Gathered in the table are 9 crystals of space group Cm that contain oxygen, together with their minimum direct gap and formation energy as calculated with VASP using r2SCAN.

| crystal | minimum direct gap (eV) | formation energy (eV/atom) |
|---|---|---|
| Mg2Zn3O5 | 2.091 | -2.1563 |
| Hf3Ti3N4O6 | 2.433 | -2.8527 |
| Sc2SiGeO7 | 5.165 | -3.1307 |
| Ba2SrTi3O9 | 2.801 | -3.4636 |
| CdSiO3 | 0.315 | -2.0215 |
| MgZn7O8 | 1.531 | -1.8215 |
| NaZrTiBiO6 | 3.496 | -2.6605 |
| ZrHfTi2O8 | 3.411 | -3.5599 |
| ZnSiO3 | 1.373 | -2.2160 |

Taken together, the entries show the formation energy falling as the minimum direct gap grows in most cases, so that a larger minimum direct gap mostly goes with a lower formation energy. A counterexample is provided by Sc2SiGeO7, whose minimum direct gap is larger than that of ZrHfTi2O8 (5.165 eV against 3.411 eV) while its formation energy is higher (-3.1307 eV/atom against -3.5599 eV/atom). Another case runs against the tendency. Although the minimum direct gap of NaZrTiBiO6 (3.496 eV) is larger than that of Ba2SrTi3O9 (2.801 eV), its formation energy, at -2.6605 eV/atom, is higher than the -3.4636 eV/atom found for Ba2SrTi3O9. At one end of the range of formation energies stands MgZn7O8 with -1.8215 eV/atom, at the other ZrHfTi2O8 with -3.5599 eV/atom. Those 3 crystals in the table that contain zinc show a mean formation energy of -2.0646 eV/atom, the rest one of -2.9482 eV/atom.